Calculated band gap and ionisation energy for films with (100) faces

This table gathers calculated band gap and ionisation energy for 14 films with (100) faces. The calculations were done in GPAW 26.7.0 with PBE0@PBE. We took the crystal structures as relaxed beforehand with PBE.

\begin{tabular}{lrrrr}
\hline
crystal & crystal structure & film & band gap (eV) & ionisation energy (eV) \\
\hline
ZrO2(100) & P4\_2/nmc & 3.6 Å & 6.2 & 7.82 \\
YClO(100) & P4/nmm & 5.9 Å & 5.7 & 8.11 \\
MgZnO2(100) & Pmn2\_1 & 9.9 Å & 4.5 & 7.64 \\
Ga2O3(100) & C2/m & 12.1 Å & 4.4 & 8.79 \\
MgSiN2(100) & Pna2\_1 & 13.3 Å & 4.2 & 6.11 \\
GeSnO4(100) & P-42\_1m & 9.3 Å & 3.7 & 9.72 \\
Al4GaAs2P3(100) & Imm2 & 4.0 Å & 3.5 & 6.61 \\
NaAuO2(100) & C2/m & 8.9 Å & 3.4 & 7.19 \\
AlGa4P5(100) & Imm2 & 7.8 Å & 2.7 & 6.24 \\
Al6Ga4As5P5(100) & – & 8 Å, P at the surface & 2.6 & 6.16 \\
Al2Ga3As5(100) & Imm2 & 8.1 Å & 2.4 & 5.86 \\
AlGa2As3(100) & Imm2 & 10.2 Å & 2.2 & 5.81 \\
AlGa4As5(100) & I-4 & 18.2 Å & 1.9 & 5.05 \\
GaIn2N3(100) & Cmc2\_1 & 15.6 Å & 1.8 & 6.25 \\
\hline
\end{tabular}

On the whole, the ionisation energy goes up with the band gap: where the band gap is larger, the ionisation energy tends to be higher too. Not every pair fits. ZrO2(100) has a band gap of 6.2 eV and GeSnO4(100) one of 3.7 eV, so the band gap of ZrO2(100) is larger, but the ionisation energy of ZrO2(100) is lower: 7.82 eV, compared with 9.72 eV for GeSnO4(100). Likewise, MgSiN2(100) has a larger band gap than NaAuO2(100) (4.2 eV and 3.4 eV, respectively), while its ionisation energy is lower (6.11 eV against 7.19 eV). The 6 crystals that contain oxygen have a mean band gap of 4.7 eV, the others one of 2.7 eV. ZrO2(100) has the largest band gap here, 6.2 eV, while GaIn2N3(100) has the smallest band gap, 1.8 eV.